Calculated effective electron mass, band gap and effective hole mass of crystals of space group R3m

This page collects calculated effective electron mass, band gap and effective hole mass for 6 crystals of space group R3m. The calculations were carried out in VASP 6.6.1 at the PBEsol level. The mean atomic mass column is obtained from the formula alone, not from the calculations.

```
crystal    mean atomic mass (u)  electron mass (mₑ)  band gap (eV)  hole mass (mₑ)
B5P3N2                    17.50               0.415          0.402           0.317
Al7Sb2As5                 57.64               0.329          0.424           0.277
LaInTeSe                 115.08               0.683          0.514           0.230
Al4GaAs5                  55.23               0.095          1.219           0.195
Al3GaAsP3                 39.81               0.327          1.284           0.290
Sc5B2N7                   24.60               1.979          1.827           4.615
```

Between band gap and effective hole mass, no clear connection can be made out for these crystals. The largest band gap in the table is found for Sc5B2N7 (1.827 eV), the smallest for B5P3N2 (0.402 eV).